### Results for films with (100) faces: mean nearest-neighbour distance and surface energy

The table below lists 12 films with (100) faces with their mean nearest-neighbour distance and surface energy. All values were calculated with PET-OMAD-S in UPET.

```
crystal           crystal structure    film  mean nearest-neighbour distance (Å)  surface energy (J/m²)
Zn4TeSe2S(100)                I-42m   5.7 Å                               2.4486                   0.33
BaZrS3(100)                    Pnma   7.1 Å                               2.5476                   0.53
Al2Ga2InAs5(100)              I-4m2   6.1 Å                               2.4743                   0.68
Ga2In3P5(100)                 I-4m2   8.0 Å                               2.4336                   0.74
LaSi2(100)                 I4_1/amd   6.4 Å                               2.5804                   0.80
GeSnO4(100)                 P-42_1m   4.6 Å                               1.8117                   0.90
YSc2InN4(100)                 I-4m2   9.4 Å                               2.2105                   1.02
AlAg3(100)                   I4/mmm   6.0 Å                               2.7862                   1.22
AlCu(100)                      C2/m   8.8 Å                               2.4480                   1.44
GaAlN2(100)                  Pmn2_1   6.3 Å                               1.8406                   2.06
NbWSi4(100)                    C2/m   4.0 Å                               2.5627                   2.21
Nb8In(100)                   I4/mmm  19.7 Å                               2.7699                   2.49
```

The largest mean nearest-neighbour distance in the table belongs to AlAg3(100), with 2.7862 Å, and the smallest to GeSnO4(100), with 1.8117 Å. If you sort the crystals by mean nearest-neighbour distance, the surface energy does not rise or fall in any clear pattern. LaSi2(100) has a mean nearest-neighbour distance of 2.5804 Å and NbWSi4(100) one of 2.5627 Å, nearly the same. The surface energy, however, comes out as 0.80 J/m² for LaSi2(100) and 2.21 J/m² for NbWSi4(100).